Computed longitudinal speed of sound and shear modulus across a set of crystals of space group Pm

Using UPET, the longitudinal speed of sound and shear modulus of the 11 crystals of space group Pm collected in this table were computed with PET-OMat-S.

\begin{tabular}{lrr}
\hline
crystal & longitudinal speed of sound (km/s) & shear modulus (GPa) \\
\hline
Cs3K9In2As6 & 2.4 & 5.30 \\
CaY2TeSe3 & 3.9 & 24.64 \\
NiCu2Ag2PdSn2 & 3.8 & 25.88 \\
ZrHf2N4 & 5.0 & 42.41 \\
ZrNbNi2 & 5.3 & 46.48 \\
Ti7NiSi8 & 7.4 & 71.91 \\
Ir4Si3Ge & 4.9 & 78.73 \\
Sc2TaNbRu4Si4 & 6.1 & 80.68 \\
Ta2CrMoP4 & 5.4 & 83.04 \\
ZrTa3Si4 & 5.7 & 101.94 \\
Hf3VB4 & 6.1 & 158.54 \\
\hline
\end{tabular}

There is a general tendency for the shear modulus to be higher where the longitudinal speed of sound is higher. Compared with Ta2CrMoP4, Ti7NiSi8 has a higher longitudinal speed of sound (7.4 km/s vs. 5.4 km/s) and still a lower shear modulus (71.91 GPa vs. 83.04 GPa), contrary to the trend. ZrNbNi2 and Ir4Si3Ge provide a further exception: with 5.3 km/s, the longitudinal speed of sound of ZrNbNi2 is higher than the 4.9 km/s of Ir4Si3Ge, while the shear modulus of ZrNbNi2, at 46.48 GPa, is lower than that of Ir4Si3Ge (78.73 GPa). Across the table, the shear modulus ranges from 5.30 GPa for Cs3K9In2As6 to 158.54 GPa for Hf3VB4.